The table below gives calculated values of the density, band gap and mean nearest-neighbour distance for 7 crystals of space group Pm that contain oxygen. All calculations used PBEsol as implemented in Quantum ESPRESSO.

```
crystal      density (g/cm³)  band gap (eV)  mean nearest-neighbour distance (Å)
Zr2HfPb3O9              8.69          2.600                                 2.09
HfTiWMoO8               7.75          0.000                                 1.98
Mg2Cd3Hg3O8             7.58          0.150                                 2.07
Cs3KPb2O6               6.19          1.510                                 2.35
CsK3Pb2O6               5.38          1.366                                 2.30
LaYH2O4                 5.12          3.850                                 1.64
MgZn3O4                 5.00          1.251                                 1.97
```

For these crystals, knowing the band gap gives little indication of the density. The band gap ranges from 0.000 eV for HfTiWMoO8 to 3.850 eV for LaYH2O4.

Not all of these crystals are necessarily accessible, since calculations of this kind do not address whether they can be made, and some exist only on paper.